Below are calculated values of electronic permittivity and elastic constant C44 for 18 crystals that contain arsenic. The calculations used PBE in VASP.

```
crystal    structure  electronic relative permittivity  C44 (GPa)
ScAlAs2         P3m1                              9.73          9
Li2NbAsO6         R3                              4.36         17
LiBeAs      P6_3/mmc                             11.05         17
NaAsF4          R-3m                              3.11         29
AlAs        wurtzite                              9.48         32
LiAsO2          R-3m                              6.48         32
Al7As5P2         R3m                              9.10         37
Al3As2P         P3m1                              9.04         37
Al5As3P2         R3m                              8.94         38
NbAsO5        P4/nmm                              4.26         38
Al3AsP2         P3m1                              8.57         39
Al4AsP3          R3m                              8.46         40
TaAsO5        P4/nmm                              4.39         51
Al4As3P        P-43m                              9.16         53
Al2GaAs2P      I-4m2                             10.29         54
Li3As          Fm-3m                              8.67         56
Al5AsP4          I-4                              8.42         59
YAsO4       I4_1/amd                              3.59         59
```

Li2NbAsO6 and TaAsO5 have nearly the same electronic permittivity, at 4.36 and 4.39. Their elastic constant C44 differs clearly, at 17 GPa and 51 GPa. These data show no clear trend of elastic constant C44 with electronic permittivity.